Calculated work function and density of states near the Fermi level of films with (110) faces

Listed below are 9 films with (110) faces, each with its work function and density of states near the Fermi level as calculated with AM05 in Quantum ESPRESSO 7.5. Structural relaxation preceded these calculations and was done with PBE.

\begin{tabular}{lrrrr}
\hline
crystal & crystal structure & film & work function (eV) & DOS within 0.2 eV of the Fermi level (states/eV per atom) \\
\hline
PdBiSb(110) & P-1 & 9.4 Å & 3.79 & 0.51 \\
Al2Ni3Cu(110) & – & 12 Å, Cu at the surface & 4.81 & 0.55 \\
In2B5N7(110) & – & 9 Å, In at the surface & 4.03 & 0.23 \\
AlGeAsSe(110) & P4/mmm & 16.4 Å & 4.10 & 0.20 \\
NiPtSi(110) & I-4m2 & 9.8 Å & 5.03 & 0.46 \\
Au(110) & bcc & 7.0 Å & 5.26 & 0.33 \\
CoPtMo2Si2(110) & – & 8 Å, Pt at the surface & 4.73 & 0.63 \\
AlNi(110) & – & 12 Å, Al at the surface & 4.78 & 0.49 \\
AlPt(110) & P4/mmm & 13.7 Å & 4.84 & 0.33 \\
\hline
\end{tabular}

At the top of the range in work function stands Au(110) with 5.26 eV, while PdBiSb(110), with 3.79 eV, sits at the bottom. Here the work function and the density of states near the Fermi level appear to vary independently of each other. Similar in work function (4.81 eV and 4.84 eV), the crystals Al2Ni3Cu(110) and AlPt(110) nonetheless differ markedly in density of states near the Fermi level, at 0.55 states/eV per atom and 0.33 states/eV per atom.